**Results for copper-doped crystals: substitution energy and change in volume per atom**

The table lists substitution energy and change in volume per atom for 8 copper-doped crystals, calculated with PBEsol in VASP.

| crystal | crystal structure | defect | substitution energy (eV) | change in volume (%) |
|---|---|---|---|---|
| NbAl2Ru | I-4m2 | Cu-doped, cell of 32 atoms | 1.1 | 0.2 |
| Ca2ZnN2 | I4/mmm | Cu-doped, cell of 25 atoms | 0.7 | −1.0 |
| PtIr | Pmmn | Cu-doped, cell of 32 atoms | −0.1 | −0.6 |
| Cd3Pd | Cu3Au type | Cu-doped, cell of 32 atoms | 1.2 | 0.0 |
| Co2NiRuSi8 | P4/mmm | Cu-doped, cell of 24 atoms | 1.5 | 1.5 |
| Al2CoPt | P4/mmm | Cu-doped, cell of 32 atoms | 0.8 | 0.6 |
| MgAlGaO4 | Imma | Cu-doped, cell of 28 atoms | 5.2 | −0.2 |
| Cd2SeS | P3m1 | Cu-doped, cell of 36 atoms | 1.4 | −2.0 |

From these data, no systematic connection between substitution energy and change in volume per atom can be stated. For the subset of 3 crystals that contain aluminium, the average substitution energy is 2.4 eV. The complementary subset averages 0.9 eV. The highest substitution energy in the table belongs to Cu-doped MgAlGaO4 (5.2 eV), the lowest to Cu-doped PtIr (−0.1 eV).